We calculate the volume per atom, net spin moment per atom and formation energy of 14 crystals that contain copper with PBE+U in VASP and collect the values in the table below. The formula alone fixes the mean atomic mass, so it is not a calculated result.

```
crystal	structure	volume per atom (Å³)	mean atomic mass (u)	net moment per atom (μB)	formation energy (eV/atom)
Gd2Fe3Cu9Sb7	P-6	18.1	90.8	1.018	-0.06
Mn3Cu2SbO8	R-3m	11.9	38.7	0.857	-1.67
LaGdCu4Sn4	P4mm	21.5	102.5	0.715	-0.41
Li4GdCd2Cu5	P4/mbm	16.0	60.6	0.684	-0.08
EuAl8Cu4	I4/mmm	15.8	47.8	0.541	-0.27
Na3V3CuO8	P-1	11.4	27.6	0.333	-2.12
LiNiCuF4	Imma	11.7	29.3	0.286	-2.18
Na2MnCuF7	Imma	13.3	27.0	0.273	-2.62
Mn3GaCu3O8	C2/m	13.6	36.9	0.189	-1.42
CrCu8O6	P6_3cm	12.8	43.8	0.134	-0.69
Eu2Cu6Si5	I4/mmm	16.4	63.5	0.000	-0.30
V2CuN2O10	P2_1/c	14.3	23.6	0.000	-1.34
EuGa8Cu4	Fmmm	16.4	74.1	0.000	-0.20
CsCrCuF6	C2/c	16.2	40.3	0.000	-2.70
```

CsCrCuF6 shows the lowest formation energy, −2.70 eV/atom, and Gd2Fe3Cu9Sb7 the highest, −0.06 eV/atom. A higher formation energy tends to go with a higher mean atomic mass. Compare V2CuN2O10 with CsCrCuF6: V2CuN2O10 has the higher formation energy (−1.34 eV/atom versus −2.70 eV/atom) but the lower mean atomic mass (23.6 u versus 40.3 u). The tendency fails again for Li4GdCd2Cu5 against LaGdCu4Sn4. With −0.08 eV/atom, Li4GdCd2Cu5 has a higher formation energy than LaGdCu4Sn4 with −0.41 eV/atom, while its mean atomic mass, 60.6 u, is lower than the 102.5 u of LaGdCu4Sn4. Crystals that contain fluorine (3 of them) reach a mean formation energy of −2.50 eV/atom, against −0.78 eV/atom for the rest.

Such calculations leave open whether all these crystals can be made, and several of them exist only as calculated structures.